## Results for films with (001) faces: work function and mean nearest-neighbour distance

Scope: 9 films with (001) faces. Quantities: work function and mean nearest-neighbour distance. All were calculated with PBE in CP2K.

\begin{tabular}{lrrrr}
\hline
crystal & crystal structure & film & work function (eV) & mean nearest-neighbour distance (Å) \\
\hline
In2Cd(001) & – & 8 Å, In at the surface & 4.071 & 3.2973 \\
LaBi(001) & – & 10 Å, La at the surface & 3.700 & 3.2763 \\
SnP(001) & rock salt & 16.8 Å & 4.453 & 2.7562 \\
Ti2Al3Ga(001) & – & 12 Å, Ga at the surface & 4.090 & 2.7176 \\
TiAl4(001) & – & 10 Å, Al at the surface & 4.002 & 2.7159 \\
MnSe(001) & – & 10 Å, Mn at the surface & 4.183 & 2.5869 \\
In2Ni3Sb2(001) & – & 10 Å, Ni at the surface & 4.471 & 2.5760 \\
WSi2(001) & – & 8 Å, Si at the surface & 4.601 & 2.5637 \\
NbPS(001) & Immm & 11.9 Å & 5.180 & 2.4672 \\
\hline
\end{tabular}

In most cases, a larger mean nearest-neighbour distance goes with a smaller work function. An exception: SnP(001) has a larger mean nearest-neighbour distance than TiAl4(001) (2.7562 Å, 2.7159 Å), but a larger work function (4.453 eV, 4.002 eV). NbPS(001) has the largest work function in the table, at 5.180 eV. LaBi(001) has the smallest, at 3.700 eV.